Maximum atomic spin moment and maximum gap near the Fermi level of point defects in crystals that contain oxygen

Below are 9 point defects in crystals that contain oxygen with their maximum atomic spin moment and maximum gap near the Fermi level. I computed every value in CP2K at the PBE+D3(BJ) level. The geometries were relaxed with r2SCAN in a separate step before I ran these calculations.

| crystal | crystal structure | defect | max. spin moment of an atom (μB) | max. gap near the Fermi level (eV) |
|---|---|---|---|---|
| MgZnO2 | P3m1 | Cu-doped, cell of 48 atoms | 0.6 | 0.687 |
| NaTlO2 | R-3m | Na vacancy, cell of 27 atoms | 0.1 | 0.761 |
| AlInO3 | P6_3/mmc | P-doped, cell of 30 atoms | 0.6 | 1.253 |
| NaMgBO3 | C2/c | 16.7% Ge | 0.6 | 2.101 |
| GeBi2O5 | Cmc2_1 | F interstitial, cell of 33 atoms | 0.3 | 2.244 |
| KNa2AsO4 | I-42m | Si-doped, cell of 32 atoms | 0.3 | 3.502 |
| ZnSiO3 | R32 | Si vacancy, cell of 39 atoms | 0.0 | 3.682 |
| LuAl2GaO6 | R3 | Al vacancy (site 2 of 2), cell of 39 atoms | 0.5 | 3.691 |
| SiO2 | C2 | H interstitial, cell of 25 atoms | 1.0 | 5.314 |

The maximum atomic spin moment and the maximum gap near the Fermi level appear unrelated in this set of crystals.